Table of ionisation energy and band gap for films with (101) faces that contain oxygen

Table 1 lists the ionisation energy and band gap of 13 films with (101) faces that contain oxygen. I calculated all values with HSE06@PBE in GPAW. The crystal structures were relaxed beforehand with PBEsol.

```
crystal        crystal structure                     film  ionisation energy (eV)  band gap (eV)
LaBiSe2O(101)             P4/nmm                    7.9 Å                   4.814            0.8
Bi2SeO2(101)              I4/mmm                    3.7 Å                   5.607            2.4
Hf3Se2O4(101)                  –   9 Å, Se at the surface                   6.338            2.4
Zr5Se2O8(101)                  –  15 Å, Se at the surface                   6.367            2.4
ZrSiO4(101)               I4_1/a                   12.9 Å                   7.168            5.6
ZnGa2S3O(101)                  –    9 Å, O at the surface                   7.555            3.8
Zr5S2O8(101)                   –   15 Å, S at the surface                   7.705            3.5
Hf3S2O4(101)                   –    9 Å, S at the surface                   7.715            3.6
HfO2(101)               P4_2/nmc                   11.7 Å                   7.985            6.1
ZrO2(101)                      –   15 Å, O at the surface                   7.988            5.7
SiO2(101)                 rutile                    9.0 Å                   8.402            5.8
BeO(101)                P4_2/mnm                   11.6 Å                   8.590            7.2
GeO2(101)                 rutile                    7.3 Å                   8.722            3.5
```

On the whole, the ionisation energy rises with the band gap: where the band gap is larger, the ionisation energy is mostly higher too. The trend breaks down for HfO2(101) relative to GeO2(101). Its band gap is larger, at 6.1 eV against 3.5 eV, but its ionisation energy is lower, at 7.985 eV against 8.722 eV. A further exception is found for ZrSiO4(101) and Zr5S2O8(101): ZrSiO4(101) has the larger band gap (5.6 eV against 3.5 eV), yet its ionisation energy of 7.168 eV is lower than the 7.705 eV of Zr5S2O8(101). I find a mean ionisation energy of 5.782 eV for the 4 crystals that contain selenium, and of 7.981 eV for the rest. At 8.722 eV, the ionisation energy of GeO2(101) is the highest in the table. The lowest ionisation energy, 4.814 eV, belongs to LaBiSe2O(101).